Using the unnamed code with HSE06, the Poisson's ratio and density were calculated for 17 crystals of three elements. The table shows the results.

```
crystal	Poisson's ratio	density (g/cm³)
Ta4NiPt (I422)	0.30	16.394
AlRu3W2 (P4/mmm)	0.31	13.721
WSiGe (I4mm)	0.16	11.137
ZrTaC2 (P-3m1)	0.20	10.348
NbNi2Rh (P4/mmm)	0.29	10.197
PdPtSi2 (Pmn2_1)	0.31	10.052
Nb2PtSi2 (Immm)	0.28	9.588
MgHgO2 (R-3m)	0.36	7.941
LaWO4 (Cmmm)	0.36	7.465
ZrNiGe (half-Heusler)	0.25	7.412
Nb2CuSi2 (Immm)	0.26	7.019
Al3Ni2Ru (P4/mmm)	0.25	6.742
Y3ZnN (Pm-3m)	0.19	5.284
YScO3 (Pmn2_1)	0.34	5.202
Y3MgO (Pm-3m)	0.21	4.517
ZnGeP2 (P-4m2)	0.24	4.135
ZnSiP2 (P-4m2)	0.24	3.389
```

Comparing the Poisson's ratio with the density does not reveal any clear pattern here. For the 4 crystals that contain oxygen, the Poisson's ratio averages 0.32. The other crystals average 0.25.